The table below lists the band gap, surface energy and ionisation energy of 11 films with (010) faces, all calculated with PBEsol in GPAW.

| crystal | crystal structure | film | band gap (eV) | surface energy (J/m²) | ionisation energy (eV) |
|---|---|---|---|---|---|
| AlInO3(010) | Cc | 12.1 Å | 2.1 | 1.3 | 6.610 |
| YSc2N3(010) | Immm | 4.6 Å | 0.4 | 1.2 | 3.134 |
| MgSiP2(010) | Pna2_1 | 8.1 Å | 1.5 | 0.8 | 5.618 |
| BaS2(010) | C2/c | 9.4 Å | 1.8 | 0.6 | 4.410 |
| AuBiO3(010) | Ama2 | 13.2 Å | 0.8 | 0.6 | 5.439 |
| AgBi2S3Cl(010) | P2_1/m | 6.0 Å | 1.0 | 0.5 | 5.399 |
| Cu2GeS3(010) | Cc | 11.2 Å | 0.5 | 0.5 | 5.071 |
| CaZnF4(010) | Cmmm | 14.1 Å | 4.3 | 0.5 | 7.815 |
| AlGaSe3(010) | Cm | 7.6 Å | 1.0 | 0.3 | 5.339 |
| Zn5Te4Se(010) | Cm | 4.2 Å | 2.4 | 0.3 | 5.440 |
| GeSe2(010) | Fdd2 | 9.8 Å | 1.1 | 0.2 | 5.726 |

On the whole, the ionisation energy goes up with the band gap: where the band gap is larger, the ionisation energy is mostly higher too. The tendency does not hold for BaS2(010) and AuBiO3(010). Although BaS2(010) has a larger band gap (1.8 eV against 0.8 eV), its ionisation energy (4.410 eV) is lower than that of AuBiO3(010) (5.439 eV). The ionisation energy is highest for CaZnF4(010) (7.815 eV) and lowest for YSc2N3(010) (3.134 eV).